Table: density and lattice parameter a of crystals of space group P-43m that contain selenium

I've put the density and lattice parameter a of 12 crystals of space group P-43m that contain selenium into the table below. The figures come from PBE calculations run in VASP. The mean atomic mass follows from the formula alone and needs no calculation of this kind.

| crystal | mean atomic mass (u) | density (g/cm³) | a (Å) |
|---|---|---|---|
| Cd4Se3 | 98.1 | 5.76 | 5.826 |
| Cd4Se3S | 89.8 | 5.16 | 6.143 |
| MgCd3Se4 | 84.7 | 4.83 | 6.153 |
| AsSe4 | 78.2 | 5.37 | 4.944 |
| Zn3CdSe4 | 78.1 | 5.17 | 5.854 |
| GaSe4 | 77.1 | 5.36 | 4.925 |
| TiMoSe4 | 76.6 | 4.60 | 5.494 |
| As4Se | 75.7 | 4.27 | 5.280 |
| Zn4Se | 68.1 | 5.67 | 4.637 |
| Be3CdSe4 | 56.9 | 4.68 | 5.447 |
| SeS4 | 41.4 | 2.50 | 5.162 |
| B7Se | 19.3 | 3.46 | 4.204 |

The lattice parameter a is largest for MgCd3Se4, at 6.153 Å, and smallest for B7Se, at 4.204 Å. There is a general tendency for the lattice parameter a to be larger where the mean atomic mass is higher. GaSe4 has a higher mean atomic mass than Be3CdSe4 (77.1 u against 56.9 u), but its lattice parameter a, 4.925 Å, is smaller than that of Be3CdSe4, 5.447 Å. The same happens with AsSe4 and TiMoSe4. AsSe4 has the higher mean atomic mass, at 78.2 u compared with 76.6 u, and yet its lattice parameter a is smaller, at 4.944 Å compared with 5.494 Å for TiMoSe4. Averaged over the 5 crystals that contain cadmium, the lattice parameter a is 5.885 Å. For the others it is 4.949 Å. With PBE, volumes usually come out slightly too large, so the densities are slightly underestimated.